Calculated formation energy, density and volume per atom of crystals of three elements

The table lists formation energy, density and volume per atom for 9 crystals of three elements, calculated with PBE+D3(BJ) in VASP 6.6.1. Mean atomic masses are taken from the formulas, not from the calculations.

```
crystal          formation energy (eV/atom)  mean atomic mass (u)  density (g/cm³)  volume per atom (Å³)
InBN2 (R3)                          -0.1404                    38              5.1                12.416
Cd3HgSe4 (Pm)                       -0.4411                   107              6.1                28.896
MoSnS4 (C2/m)                       -0.4415                    57              4.7                19.996
NbTeSe (P3m1)                       -0.6308                   100              7.2                22.952
Ta2Se4S (Cm)                        -0.6422                   101              7.7                21.867
TiSnI8 (P2)                         -0.8432                   118              5.1                38.167
NaBiS2 (R-3m)                       -0.8870                    74              5.3                23.155
TaMo3S8 (Imm2)                      -1.0398                    60              5.7                17.565
Ca3As2O8 (R-3m)                     -2.3312                    31              4.0                12.758
```

The table shows a tendency for the volume per atom to be larger in crystals whose mean atomic mass is higher. Against the trend, Ta2Se4S, although its mean atomic mass (101 u) is higher than that of NaBiS2 (74 u), has a volume per atom of 21.867 Å³, which is smaller than the 23.155 Å³ of NaBiS2. The volume per atom is largest for TiSnI8 (38.167 Å³) and smallest for InBN2 (12.416 Å³).